Computed band gaps of crystals of space group Cm

This table gives computed band gaps for 7 crystals of space group Cm. The calculations used HSE03 as implemented in VASP 6.6.1. Before computing these properties, we relaxed each structure with rev-vdW-DF2. The mean atomic mass column requires no calculation. The formula alone determines it.

| crystal | band gap (eV) | mean atomic mass (u) |
|---|---|---|
| SrSn3O4 | 1.13 | 63.5 |
| PtSnSe2S2 | 0.79 | 89.3 |
| TiPt2SnSe6S2 | 0.55 | 91.2 |
| TiPtSe2S2 | 0.63 | 77.5 |
| BaSn3O4 | 1.13 | 69.7 |
| GeSn3O4 | 1.96 | 61.6 |
| Sn3PbO4 | 1.89 | 78.4 |

A higher mean atomic mass usually goes with a smaller band gap in this set. Sn3PbO4 and SrSn3O4 form an exception. Sn3PbO4 leads in mean atomic mass, with 78.4 u against 63.5 u. Its band gap is larger nonetheless, with 1.89 eV against 1.13 eV. The mean atomic mass barely separates TiPtSe2S2 (77.5 u) from Sn3PbO4 (78.4 u). The band gap does, with 0.63 eV against 1.89 eV.